Calculated gap between filled and empty levels and defect formation energy for point defects in crystals that contain silicon

The values below were calculated, not measured. They cover gap between filled and empty levels and defect formation energy for 8 point defects in crystals that contain silicon and were obtained with PBEsol in GPAW.

| crystal | crystal structure | defect | gap between filled and empty levels (eV) | defect formation energy (eV) |
|---|---|---|---|---|
| SiGe3 | P3m1 | Si vacancy (site 2 of 2), cell of 31 atoms | 0.00 | 2.1 |
| Si4GeC5 | P3m1 | C vacancy (site 1 of 5), cell of 39 atoms | 0.09 | 4.0 |
| Si4SnC5 | P3m1 | C-on-Si antisite (site 2 of 4), cell of 40 atoms | 0.23 | 4.4 |
| Si14GePb | P-42m | Si vacancy (site 3 of 5), cell of 31 atoms | 0.00 | 2.7 |
| SiGe7 | Cmm2 | Si interstitial, −1% biaxial strain in the (110) plane, cell of 33 atoms | 0.00 | 3.6 |
| Si | Cmcm | Si vacancy (site 3 of 3), cell of 59 atoms | 0.31 | 3.2 |
| SiGe | C2/m | Li interstitial, cell of 33 atoms | 0.00 | 0.2 |
| Mg2SiGeO6 | R3 | Si-on-Mg antisite (site 2 of 2), cell of 40 atoms | 1.90 | 5.7 |

In most pairs of crystals, the one with the larger gap between filled and empty levels also had the higher defect formation energy. The Si vacancy in Si and the C vacancy in Si4GeC5 did not fit the tendency. The Si vacancy in Si had the larger gap between filled and empty levels, 0.31 eV against 0.09 eV, and still the lower defect formation energy, 3.2 eV against 4.0 eV.